## Calculated density of states near the Fermi level, density and mean nearest-neighbour distance of crystals that contain gallium

The table below lists the density of states near the Fermi level, density and mean nearest-neighbour distance of 7 crystals that contain gallium, all of which were calculated with PBEsol in VASP 6.6.1.

| crystal | structure | DOS within 0.2 eV of the Fermi level (states/eV per atom) | density (g/cm³) | mean nearest-neighbour distance (Å) |
|---|---|---|---|---|
| Ti4Al3Ga | Cmmm | 0.9 | 4.559 | 2.7820 |
| Sc2GaAs2P | P-6m2 | 0.3 | 3.828 | 2.5288 |
| GaCo3Cu4 | P3m1 | 0.6 | 9.087 | 2.4824 |
| GaAg2Si2B | P-6m2 | 0.2 | 6.078 | 2.4098 |
| MgGaHC | P4/mmm | 0.1 | 4.225 | 2.1883 |
| Na2GaBC2 | P-6m2 | 0.1 | 3.348 | 2.1237 |
| Ga4AsN3 | P3m1 | 0.2 | 5.980 | 2.0097 |

The two ends of the range of mean nearest-neighbour distance are Ti4Al3Ga, with the largest mean nearest-neighbour distance of 2.7820 Å, and Ga4AsN3, with the smallest mean nearest-neighbour distance of 2.0097 Å. The density of states near the Fermi level and the mean nearest-neighbour distance appear to be linked, since a higher density of states near the Fermi level generally comes with a larger mean nearest-neighbour distance in this set. One exception can be seen when comparing Ga4AsN3 with MgGaHC. Although Ga4AsN3 has the higher density of states near the Fermi level (0.2 states/eV per atom against 0.1 states/eV per atom), its mean nearest-neighbour distance of 2.0097 Å is smaller than that of MgGaHC, which is 2.1883 Å.

This type of calculation does not reveal whether each of these crystals can be made, and some of them have only been proposed on paper.